The band gap, maximum zone-centre phonon frequency without LO shift and volume per atom shown below were not measured but calculated, with rVV10 in the unnamed plane-wave code, for 10 crystals that contain oxygen. Calculations like these cannot tell us whether every one of these crystals can actually be made, and some of them exist only on paper.

| crystal | structure | band gap (eV) | max. phonon at Γ, no LO shift (cm⁻¹) | volume per atom (Å³) |
|---|---|---|---|---|
| AuO2 | Fd-3m | 0.00 | 446.8 | 16.87 |
| SnO2 | CdI2 type | 1.30 | 474.0 | 13.72 |
| PaBr3O | C2/m | 1.65 | 554.4 | 29.03 |
| WTe3O12 | Pmm2 | 0.00 | 948.3 | 12.38 |
| AgNO2 | Imm2 | 1.22 | 1233.4 | 13.64 |
| CO | P2_13 | 5.74 | 2106.5 | 19.98 |
| PH20C20S12O4F6 | P-1 | 0.00 | 3086.1 | 11.74 |
| H15C14SO | P-1 | 0.61 | 3109.9 | 9.20 |
| TeH2C10O2F4 | P-1 | 2.27 | 3180.1 | 12.15 |
| H4CN2O | P2_12_12 | 4.91 | 3476.1 | 8.38 |

Of all the crystals listed, PaBr3O has the largest volume per atom (29.03 Å³) and H4CN2O the smallest (8.38 Å³). The volume per atom and the maximum zone-centre phonon frequency without LO shift generally move in opposite directions here: where the volume per atom is larger, the maximum zone-centre phonon frequency without LO shift is usually lower. An exception can be found in PaBr3O and AuO2. With 29.03 Å³, PaBr3O has a larger volume per atom than AuO2 with 16.87 Å³, yet its maximum zone-centre phonon frequency without LO shift (554.4 cm⁻¹) is higher than the maximum zone-centre phonon frequency without LO shift of AuO2 (446.8 cm⁻¹). Two crystals can be alike in one property and quite different in another. WTe3O12 and TeH2C10O2F4 have nearly the same volume per atom, 12.38 Å³ and 12.15 Å³, but their maximum zone-centre phonon frequency without LO shift differs clearly, at 948.3 cm⁻¹ and 3180.1 cm⁻¹. Among the crystals listed, 4 contain hydrogen. Their volume per atom averages 10.37 Å³, compared with 17.60 Å³ for the others.